Table of density and volume per atom for crystals of space group Pm that contain oxygen

Calculations with PBEsol in VASP 6.6.1 gave the density and volume per atom of the 17 crystals of space group Pm that contain oxygen shown below.

\begin{tabular}{lrr}
\hline
crystal & density (g/cm³) & volume per atom (Å³) \\
\hline
HfTiVWO8 & 4.56 & 17.873 \\
AlGa2InO6 & 5.66 & 11.071 \\
K2La2Si3CO12 & 3.50 & 15.276 \\
KNaH2O2 & 2.02 & 13.157 \\
ZrTiWMoO8 & 6.62 & 11.427 \\
TiV3O8 & 2.89 & 15.756 \\
Rb2TaNbO6 & 6.78 & 13.254 \\
CdSnH2O4 & 6.12 & 10.085 \\
Hf2WSiO8 & 8.82 & 10.936 \\
NbVRu2O8 & 6.21 & 10.561 \\
Mn4S5O3 & 4.20 & 14.108 \\
ZnGa2In2CuO8 & 6.37 & 11.662 \\
Mg2Zn3Cd3O8 & 5.51 & 13.380 \\
ZrHfTa2O8 & 9.65 & 10.896 \\
ZrCrO5 & 4.35 & 12.177 \\
MgMn2CdO4 & 4.79 & 13.473 \\
Y7InO12 & 5.78 & 13.346 \\
\hline
\end{tabular}

ZrHfTa2O8 shows the highest density of the set, 9.65 g/cm³, and KNaH2O2 the lowest, 2.02 g/cm³. A larger volume per atom generally goes with a lower density. HfTiVWO8 and KNaH2O2 depart from this. HfTiVWO8 has the larger volume per atom (17.873 Å³ against 13.157 Å³), yet its density is higher (4.56 g/cm³ against 2.02 g/cm³). With a mean atomic mass of 49.1 u against 16.0 u for KNaH2O2, HfTiVWO8 is the denser of the two. Its larger volume per atom does not offset this. Density is the ratio of mean atomic mass to volume per atom. Another case concerns Rb2TaNbO6 and AlGa2InO6. The volume per atom is larger for Rb2TaNbO6 (13.254 Å³ versus 11.071 Å³), and yet the density of Rb2TaNbO6 (6.78 g/cm³) is higher than that of AlGa2InO6 (5.66 g/cm³). Density is the mean atomic mass over the volume per atom. For Rb2TaNbO6 the volume per atom is larger, but the mean atomic mass, 54.1 u, exceeds that of AlGa2InO6, 37.7 u, by enough to make Rb2TaNbO6 the denser crystal. With almost equal volumes per atom, 11.071 Å³ for AlGa2InO6 and 10.936 Å³ for Hf2WSiO8, the two crystals still differ markedly in density: 5.66 g/cm³ against 8.82 g/cm³.